Work function and density of states near the Fermi level of single layers

Using optB86b-vdW in VASP, we calculated the work function and density of states near the Fermi level of 7 single layers, and the results are listed below. The geometries come from an earlier relaxation with PBE.

```
crystal,work function (eV),DOS within 0.2 eV of the Fermi level (states/eV per atom)
ReWMo2Te8,4.2,0.3
ReWMo2S8,4.4,0.4
ReWMo2Se8,4.2,0.4
NbCrSe4,5.3,0.4
NbCrTe4,4.8,0.5
NbCrS4,5.9,0.5
HfMoS4,5.7,0.6
```

On average, the work function is 4.3 eV for the 3 crystals that contain rhenium, and 5.4 eV for the others. In most cases, the crystals with a larger work function also show a higher density of states near the Fermi level. Counterexample: NbCrSe4, work function 5.3 eV, density of states near the Fermi level 0.4 states/eV per atom, against NbCrTe4, work function 4.8 eV, density of states near the Fermi level 0.5 states/eV per atom. The work function is larger for NbCrSe4, the density of states near the Fermi level lower.